## Computed outward shift of the neighbours, defect formation energy and maximum shift of a host atom of silicon vacancies in crystals that contain carbon

Listed below are 10 silicon vacancies in crystals that contain carbon. For each, the outward shift of the neighbours, defect formation energy and maximum shift of a host atom were obtained by calculation with PET-OMAD-S in UPET.

```json
[
  {"crystal": "TaSi5C6", "crystal structure": "P3m1", "defect": "Si vacancy (site 2 of 5), cell of 47 atoms", "mean outward shift of neighbours (Å)": 0.2, "defect formation energy (eV)": 6.095, "max. shift of a host atom (Å)": 0.211},
  {"crystal": "TaSi3C4", "crystal structure": "P3m1", "defect": "Si vacancy (site 2 of 3), cell of 31 atoms", "mean outward shift of neighbours (Å)": 0.2, "defect formation energy (eV)": 5.924, "max. shift of a host atom (Å)": 0.216},
  {"crystal": "SiC", "crystal structure": "Amm2", "defect": "Si vacancy (next to 3 C), +3% biaxial strain in the (001) plane, cell of 31 atoms", "mean outward shift of neighbours (Å)": 0.2, "defect formation energy (eV)": 4.678, "max. shift of a host atom (Å)": 0.358},
  {"crystal": "NbSiC2", "crystal structure": "P6_3mc", "defect": "Si vacancy, cell of 31 atoms", "mean outward shift of neighbours (Å)": 0.2, "defect formation energy (eV)": 4.638, "max. shift of a host atom (Å)": 0.240},
  {"crystal": "WSiC2", "crystal structure": "P3m1", "defect": "Si vacancy, cell of 35 atoms", "mean outward shift of neighbours (Å)": 0.2, "defect formation energy (eV)": 3.991, "max. shift of a host atom (Å)": 0.228},
  {"crystal": "Si4Ge2SnC3", "crystal structure": "P3m1", "defect": "Si vacancy (site 3 of 4), cell of 29 atoms", "mean outward shift of neighbours (Å)": 0.7, "defect formation energy (eV)": 2.985, "max. shift of a host atom (Å)": 0.829},
  {"crystal": "Si5Ge6C", "crystal structure": "P3m1", "defect": "Si vacancy (site 5 of 5), cell of 35 atoms", "mean outward shift of neighbours (Å)": -0.4, "defect formation energy (eV)": 2.931, "max. shift of a host atom (Å)": 0.474},
  {"crystal": "Si7C", "crystal structure": "P-4m2", "defect": "Si vacancy (site 3 of 4), cell of 31 atoms", "mean outward shift of neighbours (Å)": -0.4, "defect formation energy (eV)": 2.632, "max. shift of a host atom (Å)": 0.418},
  {"crystal": "Si2Ge5C", "crystal structure": "P3m1", "defect": "Si vacancy (next to 4 Ge), −0.5% biaxial strain in the (0001) plane, cell of 31 atoms", "mean outward shift of neighbours (Å)": -0.3, "defect formation energy (eV)": 1.644, "max. shift of a host atom (Å)": 0.478},
  {"crystal": "HgSiSeC", "crystal structure": "–", "defect": "Si vacancy, sheet, cell of 35 atoms", "mean outward shift of neighbours (Å)": 0.6, "defect formation energy (eV)": 0.508, "max. shift of a host atom (Å)": 0.628}
]
```

The highest defect formation energy in the table belongs to the Si vacancy in TaSi5C6, with 6.095 eV, and the lowest to the Si vacancy in HgSiSeC, with 0.508 eV. A larger maximum shift of a host atom goes, as a rule, with a lower defect formation energy. An exception is the Si vacancy in SiC compared with the Si vacancy in WSiC2. Although the Si vacancy in SiC has the larger maximum shift of a host atom, 0.358 Å against 0.228 Å, its defect formation energy of 4.678 eV is higher than the 3.991 eV of the Si vacancy in WSiC2. Averaged over the 3 crystals that contain germanium, the defect formation energy is 2.520 eV, compared with 4.067 eV for the others.